## Summary of distance to the site's neighbours and change in volume per atom across point defects in crystals that contain sulfur

This table holds distance to the site's neighbours and change in volume per atom of 10 point defects in crystals that contain sulfur, each computed with AM05 using SIESTA.

| crystal | crystal structure | defect | mean distance to neighbours (Å) | change in volume (%) |
|---|---|---|---|---|
| PbS | rock salt | 6.25% Au | 2.9847 | -0.6 |
| Rb2GeS3 | C2/m | 16.7% Br | 2.9680 | 4.5 |
| LuSF | R-3m | 12.5% Zr | 2.6034 | -1.7 |
| Cu2ZnSnS4 | I-4 | Y-doped, cell of 32 atoms | 2.5721 | 0.8 |
| CdS | I-4m2 | Li-doped, +2% biaxial strain in the (001) plane, cell of 32 atoms | 2.4766 | -1.3 |
| HgS | P6_3mc | 16.7% Ga | 2.4690 | -1.6 |
| NaCrS2 | R-3m | 25% P | 2.4334 | -0.5 |
| MgHgS2 | R3m | 25% N, +1.5% biaxial strain in the (0001) plane | 2.4054 | -7.3 |
| AgGaS2 | I-42d | 12.5% Zn | 2.3783 | 0.4 |
| CuInS2 | I-42d | 25% Pt | 2.3541 | 1.3 |

In this set, the distance to the site's neighbours does not follow the change in volume per atom in any clear way. Rb2GeS3 with 16.7% Br has the largest change in volume per atom (4.5 %), MgHgS2 with 25% N the smallest (-7.3 %).